## Crystals of space group I4/mmm: lattice parameter a, formation energy and band gap

The table lists the lattice parameter a, formation energy and band gap of 9 crystals of space group I4/mmm, calculated with vdW-DF in SIESTA.

```
crystal  a (Å)  formation energy (eV/atom)  band gap (eV)
Ba2ZrO4   4.27                       -3.53            3.1
Ca2ZrO4   4.14                       -3.46            3.1
Zr2N2O    4.06                       -2.40            1.6
ZrPb2O4   4.20                       -2.31            2.0
ZrHf4N5   3.25                       -1.91            0.0
Hf4TiN5   3.21                       -1.91            0.0
Sr2AgO4   4.18                       -1.83            0.0
Hf4NbN5   3.22                       -1.77            0.0
Ti2VN3    3.01                       -1.71            0.0
```

The formation energy is highest for Ti2VN3 and lowest for Ba2ZrO4. On the whole, the band gap and the formation energy move in opposite directions, with a larger band gap mostly matching a lower formation energy. The tendency does not hold for ZrPb2O4 and Zr2N2O. Although ZrPb2O4 has a larger band gap, 2.0 eV compared with 1.6 eV, its formation energy of -2.31 eV/atom is higher than the -2.40 eV/atom of Zr2N2O. The 5 crystals that contain zirconium have a mean formation energy of -2.72 eV/atom, compared with -1.80 eV/atom for the others.